We calculated volume per atom, band gap and density for 8 crystals of space group Pa-3. The runs used PBE in VASP 6.6.1. Results are in the table. Note on the mass column: it is taken from the formula and was not calculated.

| crystal | mean atomic mass (u) | volume per atom (Å³) | band gap (eV) | density (g/cm³) |
|---|---|---|---|---|
| GaAs | 72.32 | 21.92 | 0.00 | 5.5 |
| BeTe2 | 88.07 | 23.28 | 0.00 | 6.3 |
| GaP2 | 43.89 | 18.20 | 0.00 | 4.0 |
| BeSe2 | 55.65 | 17.47 | 0.75 | 5.3 |
| PtSb2 | 146.20 | 23.41 | 0.00 | 10.4 |
| As | 74.92 | 22.61 | 0.00 | 5.5 |
| MgO2 | 18.77 | 9.72 | 3.84 | 3.2 |
| SnO2 | 50.24 | 11.54 | 0.56 | 7.2 |

The trend is positive. Crystals whose mean atomic mass is higher usually show a higher density. As and SnO2 go against this. As has the higher mean atomic mass (74.92 u against 50.24 u), yet its density is lower: 5.5 g/cm³ against 7.2 g/cm³.

Why is As less dense than SnO2 despite heavier atoms? The volume per atom is larger: 22.61 Å³ for As, 11.54 Å³ for SnO2. Since density is mass per atom over volume per atom, the extra volume outweighs the extra mass. The density ranges from 3.2 g/cm³ for MgO2 to 10.4 g/cm³ for PtSb2.

PBE usually gives volumes slightly larger than measured. Densities are therefore slightly too low.